Calculation of band gap and mean nearest-neighbour distance for crystals of space group C2/m

For 10 crystals of space group C2/m, the band gap and mean nearest-neighbour distance were calculated with the unnamed plane-wave code at the PBEsol level. The results are given in the table.

```
crystal,band gap (eV),mean nearest-neighbour distance (Å)
Mg2C3,1.67,1.69
La2ScInO6,4.20,2.14
In2O3,0.89,2.09
Ta6Nb,0.00,2.83
W5Mo3N8,0.00,2.15
WMo7N8,0.00,2.14
Pd3Sn4,0.00,2.69
Ga2O3,2.22,1.87
Ge,0.00,2.44
La2ScGaO6,4.06,2.07
```

- Where the band gap is larger, the mean nearest-neighbour distance is mostly smaller.
- La2ScInO6 goes against this: its band gap is larger than that of Mg2C3 (4.20 eV against 1.67 eV), yet its mean nearest-neighbour distance is larger (2.14 Å against 1.69 Å).
- Among the crystals listed, the mean nearest-neighbour distance is largest for Ta6Nb, at 2.83 Å, and smallest for Mg2C3, at 1.69 Å.